This table gives calculated volume per atom and net spin moment per atom outside the frozen 4f shells of 11 crystals of space group P6_3/mcm. The calculations were done with PBE+U in VASP.

```
crystal,volume per atom (Å³),"net moment per atom, without frozen 4f (μB)"
Nd3Eu2Ge3C,26.1,0.0
Nd3Eu2Hg3,32.2,2.0
Eu2Tm3Pt3,24.7,1.8
Eu2Tb3In3,31.1,0.0
Eu2Tb3CuBi3,29.5,1.7
Eu3Dy2Rh3,25.6,2.7
Gd3Tb2Pt3,24.9,2.8
Gd3Ho2Sn3,29.1,2.8
Gd3Tb2Hg3,29.0,3.1
Sm2Eu3Sn3,34.0,2.8
Sm2Eu3Sb3,32.5,2.9
```

Knowing the volume per atom of a crystal in this table says little about its net spin moment per atom outside the frozen 4f shells. Sm2Eu3Sn3 has the largest volume per atom in the table (34.0 Å³), and Eu2Tm3Pt3 has the smallest volume per atom (24.7 Å³).